**Results for crystals that contain selenium: mean nearest-neighbour distance and density**

MACE was used with MACE-MPA-0 to calculate the mean nearest-neighbour distance and density of 11 crystals that contain selenium. The table gives the results. Unlike the other columns, the mean atomic mass is fixed by the formula. It was not calculated.

```
crystal           structure  mean nearest-neighbour distance (Å)  mean atomic mass (u)  density (g/cm³)
Co3Ge2Se2              R-3m                               2.4045                  68.6            7.567
Ge3Se2S               P-3m1                               2.7812                  68.0            5.165
Pb4TeSe3               R-3m                               3.1416                 149.2            7.872
Cd2Cu2Ag2GeSnSe8         C2                               2.5029                  86.9            5.472
GeSn3Se4               Imma                               2.8096                  93.1            5.710
CsAuSe                 Cmcm                               2.8557                 136.3            5.830
GaInCu2Se4             Ama2                               2.4465                  78.4            5.415
Mn4TeSe3               Pmm2                               2.7118                  73.0            5.784
GaCuSe2                P3m1                               2.4184                  72.8            5.282
In2CuSbSe2            I-4m2                               2.6133                  95.5            5.487
CaOsSeO2             P4/mmm                               2.2597                  68.3            6.942
```

In mean nearest-neighbour distance, Pb4TeSe3 leads the table with 3.1416 Å. CaOsSeO2 comes last with 2.2597 Å. Where the mean atomic mass is higher, the mean nearest-neighbour distance is mostly larger too. Check GaInCu2Se4 and Ge3Se2S for yourself. GaInCu2Se4 has the higher mean atomic mass (78.4 u, against 68.0 u for Ge3Se2S), yet its mean nearest-neighbour distance (2.4465 Å) is smaller than that of Ge3Se2S (2.7812 Å).